### The maximum zone-centre phonon frequency without LO shift, minimum optical phonon frequency, formation energy and mean nearest-neighbour distance of crystals that contain tungsten

Calculations with PET-OMat-S, performed in UPET 0.3.1, provide the maximum zone-centre phonon frequency without LO shift, minimum optical phonon frequency, formation energy and mean nearest-neighbour distance of 12 crystals that contain tungsten, which are shown in the table.

```
crystal,structure,"max. phonon at Γ, no LO shift (cm⁻¹)",min. optical phonon at Γ (cm⁻¹),formation energy (eV/atom),mean nearest-neighbour distance (Å)
TiWCS,P-6m2,666.20,61.9,-0.686,2.245
NbW3C2N2,Pmm2,714.68,153.1,-0.407,2.190
NbWC,P3m1,642.77,144.1,-0.296,2.152
TiWSi4,Amm2,410.67,99.0,-0.253,2.544
ZrAl2W3C2,P3m1,632.04,58.4,-0.208,2.314
Ni2Pt2WMo3,Pmm2,234.23,89.2,-0.154,2.694
CrRh10W,Cm,261.97,86.5,-0.105,2.660
TaAlW2Mo4,R-3m,307.74,109.2,-0.068,2.728
Nb6W,Fmmm,196.06,29.6,-0.004,2.813
TiV2W,Heusler,254.94,165.7,-0.003,2.683
NiWSi4,F222,416.42,-123.0,0.007,2.520
ZrWGe2,P-6m2,257.39,122.1,0.015,2.630
```

The mean nearest-neighbour distance ranges from 2.152 Å for NbWC to 2.813 Å for Nb6W. The mean nearest-neighbour distance and the maximum zone-centre phonon frequency without LO shift tend to move in opposite directions: most crystals with a larger mean nearest-neighbour distance have a lower maximum zone-centre phonon frequency without LO shift. A case that does not fit is that of TaAlW2Mo4 and TiV2W. The mean nearest-neighbour distance is 2.728 Å for TaAlW2Mo4 and 2.683 Å for TiV2W, and the maximum zone-centre phonon frequency without LO shift is 307.74 cm⁻¹ and 254.94 cm⁻¹, so the crystal with the larger mean nearest-neighbour distance here has the higher maximum zone-centre phonon frequency without LO shift. By convention, the table gives imaginary phonon frequencies as negative values. When a structure has an imaginary frequency, it is not stable in that form. Calculations of this kind do not show whether all of these crystals can be made, and some of them exist only on paper.